The table below lists the elastic constant C44, density and shear modulus of 8 crystals of space group I-4m2, calculated with MACE-MPA-0 in MACE. The column for mean atomic mass requires no calculation, since it is determined by the chemical formula. Calculations of this kind do not show whether all of these crystals can be made. Some of them exist only on paper.

```json
[
  {"crystal": "Hf2Ti2CN", "C44 (GPa)": 92, "density (g/cm³)": 9.2, "mean atomic mass (u)": 80, "shear modulus (GPa)": 92.03},
  {"crystal": "TiMoN", "C44 (GPa)": 87, "density (g/cm³)": 7.2, "mean atomic mass (u)": 53, "shear modulus (GPa)": 82.47},
  {"crystal": "ZrHfSi2O8", "C44 (GPa)": 96, "density (g/cm³)": 5.6, "mean atomic mass (u)": 38, "shear modulus (GPa)": 96.75},
  {"crystal": "LaGdSi4", "C44 (GPa)": 47, "density (g/cm³)": 5.6, "mean atomic mass (u)": 68, "shear modulus (GPa)": 41.93},
  {"crystal": "Si2Ge3Pb", "C44 (GPa)": 24, "density (g/cm³)": 5.4, "mean atomic mass (u)": 80, "shear modulus (GPa)": 21.19},
  {"crystal": "ScPbSe2I", "C44 (GPa)": 9, "density (g/cm³)": 5.0, "mean atomic mass (u)": 107, "shear modulus (GPa)": 12.87},
  {"crystal": "AlIn2As3", "C44 (GPa)": 36, "density (g/cm³)": 4.9, "mean atomic mass (u)": 80, "shear modulus (GPa)": 23.97},
  {"crystal": "ScBS3", "C44 (GPa)": 28, "density (g/cm³)": 2.9, "mean atomic mass (u)": 30, "shear modulus (GPa)": 48.26}
]
```

The data suggest that shear modulus and elastic constant C44 are linked, in the sense that a higher elastic constant C44 is mostly found together with a higher shear modulus. The trend does not hold for all pairs. The shear modulus of ScBS3 is higher than that of LaGdSi4 (48.26 GPa against 41.93 GPa), but its elastic constant C44 is lower (28 GPa against 47 GPa). The crystals ZrHfSi2O8 and ScPbSe2I mark the two ends of the range in shear modulus, with 96.75 GPa and 12.87 GPa, respectively.